Calculated values of longitudinal speed of sound, elastic constant C12 and density are given below for 11 crystals of space group R-3m that contain nitrogen. All were obtained with PET-OMAD-S using UPET 0.3.1.

\begin{tabular}{lrrr}
\hline
crystal & longitudinal speed of sound (km/s) & C12 (GPa) & density (g/cm³) \\
\hline
Sn2NCl & 3.78 & 33.41 & 6.022 \\
LaHfN2 & 5.45 & 100.72 & 10.167 \\
Hf2Mo3N5 & 5.62 & 275.06 & 11.359 \\
RuWN2 & 5.79 & 363.60 & 13.390 \\
Hf3Sn3N8 & 5.81 & 134.43 & 9.049 \\
ZrMoN2 & 6.86 & 264.94 & 8.340 \\
YSc2In2N5 & 7.11 & 106.60 & 6.444 \\
Nb5CN4 & 7.61 & 184.06 & 8.317 \\
Ti4NbN5 & 8.88 & 155.88 & 6.177 \\
YSc4N5 & 9.14 & 93.81 & 4.787 \\
YSc6N7 & 9.31 & 92.97 & 4.679 \\
\hline
\end{tabular}

Crystals with a higher density tend to have a higher elastic constant C12 as well. Against this trend, the elastic constant C12 of LaHfN2 (100.72 GPa) is lower than that of Nb5CN4 (184.06 GPa), even though the density of LaHfN2 (10.167 g/cm³) is higher than that of Nb5CN4 (8.317 g/cm³). The 3 crystals that contain yttrium have a mean elastic constant C12 of 97.79 GPa, the others one of 189.01 GPa.